The table below holds the Debye temperature, effective hole mass, effective electron mass and maximum zone-centre phonon frequency without LO shift of 11 crystals of space group P-4m2, obtained from PBEsol calculations performed in VASP 6.6.1.

\begin{tabular}{lrrrr}
\hline
crystal & elastic Debye temperature (K) & hole mass (mₑ) & electron mass (mₑ) & max. phonon at Γ, no LO shift (cm⁻¹) \\
\hline
LiInSe2 & 196.99 & 0.4 & 0.2 & 357.0 \\
MgZnTe2 & 197.94 & 0.3 & 0.1 & 273.9 \\
ZnCdSe2 & 220.56 & 0.2 & 0.1 & 202.2 \\
Mg3HgS4 & 258.15 & 0.6 & 0.2 & 383.1 \\
Al4Sb3As & 299.12 & 0.2 & 0.2 & 345.4 \\
LiAl3As2Se2 & 307.42 & 0.4 & 0.4 & 402.1 \\
Al3CuP2Se2 & 378.27 & 0.5 & 0.4 & 444.3 \\
YScN2 & 386.94 & 1.2 & 0.7 & 577.7 \\
Ga3CuP2S2 & 394.74 & 0.3 & 0.1 & 382.8 \\
Al3AsP2 & 469.21 & 0.3 & 0.3 & 461.0 \\
Al2CS & 665.55 & 0.5 & 0.3 & 712.6 \\
\hline
\end{tabular}

Al2CS has the highest Debye temperature in the table at 665.55 K, while LiInSe2 has the lowest at 196.99 K. In most cases, the maximum zone-centre phonon frequency without LO shift is higher where the Debye temperature is higher.

Compared with LiInSe2, ZnCdSe2 has a higher Debye temperature, 220.56 K against 196.99 K, and nevertheless a lower maximum zone-centre phonon frequency without LO shift, 202.2 cm⁻¹ against 357.0 cm⁻¹. A further exception is Ga3CuP2S2: its Debye temperature is higher than that of LiAl3As2Se2 (394.74 K against 307.42 K), yet its maximum zone-centre phonon frequency without LO shift is lower (382.8 cm⁻¹ against 402.1 cm⁻¹). The 5 crystals that contain aluminium have a mean Debye temperature of 423.91 K, the others one of 275.89 K.

Not all of these crystals are known to be synthesisable, and calculations alone cannot settle the question. Some exist only on paper.